### Films with (111) faces: work function and density of states near the Fermi level

The table lists work function and density of states near the Fermi level for 14 films with (111) faces. All values were calculated with PBE in CP2K 2026.2. All crystal structures had been relaxed with PBEsol before these calculations.

| crystal | crystal structure | film | work function (eV) | DOS within 0.2 eV of the Fermi level (states/eV per atom) |
|---|---|---|---|---|
| Ir3Mo(111) | Cu3Au type | 8.9 Å | 5.4 | 0.70 |
| CuAu3(111) | Cu3Au type | 9.2 Å | 5.1 | 0.22 |
| NiW3(111) | Cu3Au type | 6.7 Å | 5.0 | 1.21 |
| Fe6AuPt(111) | – | 8 Å, Au at the surface | 4.9 | 1.09 |
| Cu(111) | fcc | 16.4 Å | 4.9 | 0.31 |
| TaCo3(111) | Cu3Au type | 8.3 Å | 4.9 | 1.55 |
| TiPd3(111) | Cu3Au type | 8.9 Å | 4.8 | 0.45 |
| Nb3Sn(111) | – | 7 Å, Sn at the surface | 4.8 | 1.28 |
| Ag(111) | – | 9 Å, Ag at the surface | 4.5 | 0.30 |
| NiSi2(111) | fluorite | 12.4 Å | 4.5 | 0.30 |
| MgPd3(111) | Cu3Au type | 9.0 Å | 4.5 | 0.92 |
| MgZr3(111) | Cu3Au type | 5.1 Å | 4.1 | 1.51 |
| TaCo2Si3(111) | – | 12 Å, Ta at the surface | 3.5 | 0.34 |
| LaPd3(111) | Cu3Au type | 4.8 Å | 3.2 | 0.35 |

The density of states near the Fermi level does not follow the work function in any clear way.